The table lists Debye temperature and Poisson's ratio for 10 crystals that contain cobalt. All values were calculated with EAM in LAMMPS 22 Jul 2025.

| crystal | elastic Debye temperature (K) | Poisson's ratio |
|---|---|---|
| Co9Cu (Amm2) | 409 | 0.3382 |
| Co5Cu3 (Pmm2) | 394 | 0.3184 |
| Fe3CoNiPt (P3m1) | 378 | 0.3396 |
| Fe2CoNi2 (R3m) | 377 | 0.3402 |
| TaCoCu (Imma) | 322 | 0.3323 |
| Co3Au (Cu3Au type) | 299 | 0.3611 |
| Co3Ni2Pt3 (Pmm2) | 285 | 0.3750 |
| CoCu2Pt (R3m) | 272 | 0.3584 |
| Fe3Co3Pt2 (Pmmm) | 266 | 0.3909 |
| CoAu (P4/mmm) | 250 | 0.3741 |

Of all the crystals here, Fe3Co3Pt2 has the highest Poisson's ratio. Its value is 0.3909. The lowest Poisson's ratio is that of Co5Cu3, 0.3184. Poisson's ratio and Debye temperature tend to move in opposite directions. Where the Poisson's ratio is higher, the Debye temperature is mostly lower. Take Fe3CoNiPt and TaCoCu. Fe3CoNiPt has the higher Poisson's ratio, 0.3396 against 0.3323. But its Debye temperature is higher, 378 K against 322 K. Group the crystals by whether they contain copper. There are 4 that do, with a mean Poisson's ratio of 0.3368. The others have a mean of 0.3635.